### A table of elastic constant C11 and Young's modulus for crystals that contain silicon

We calculated the elastic constant C11 and Young's modulus of 12 crystals that contain silicon with GFN1-xTB in tblite 0.8.0 and list the results below.

<table>
<tr><th>crystal</th><th>structure</th><th>C11 (GPa)</th><th>Young's modulus (GPa)</th></tr>
<tr><td>SiC7</td><td>P-43m</td><td>677</td><td>683.91</td></tr>
<tr><td>Si5SnC6</td><td>P3m1</td><td>397</td><td>309.11</td></tr>
<tr><td>Si3Ge5</td><td>P-43m</td><td>111</td><td>96.15</td></tr>
<tr><td>SiSn</td><td>P6_3/mmc</td><td>94</td><td>56.77</td></tr>
<tr><td>SiC4</td><td>R-3m</td><td>650</td><td>588.73</td></tr>
<tr><td>Si2PbN4</td><td>R3m</td><td>328</td><td>274.83</td></tr>
<tr><td>Si9SnC2</td><td>P3</td><td>199</td><td>137.82</td></tr>
<tr><td>Si3Sn</td><td>R-3m</td><td>129</td><td>86.55</td></tr>
<tr><td>SiGe4Sn</td><td>P3m1</td><td>104</td><td>74.37</td></tr>
<tr><td>SiGe</td><td>P6_3mc</td><td>132</td><td>94.88</td></tr>
<tr><td>Si6GePb</td><td>P3m1</td><td>99</td><td>68.70</td></tr>
<tr><td>TiSi4C5</td><td>P3m1</td><td>368</td><td>251.70</td></tr>
</table>

Among these crystals, the elastic constant C11 is highest for SiC7 (677 GPa) and lowest for SiSn (94 GPa). Ordered by Young's modulus, the crystals fall roughly into the same order of elastic constant C11.

Compared with Si3Sn, Si3Ge5 has a higher Young's modulus (96.15 GPa against 86.55 GPa) but a lower elastic constant C11 (111 GPa against 129 GPa), contrary to the trend. Splitting the table into the 5 crystals that contain carbon and the rest gives a mean elastic constant C11 of 458 GPa for the first group and 142 GPa for the second.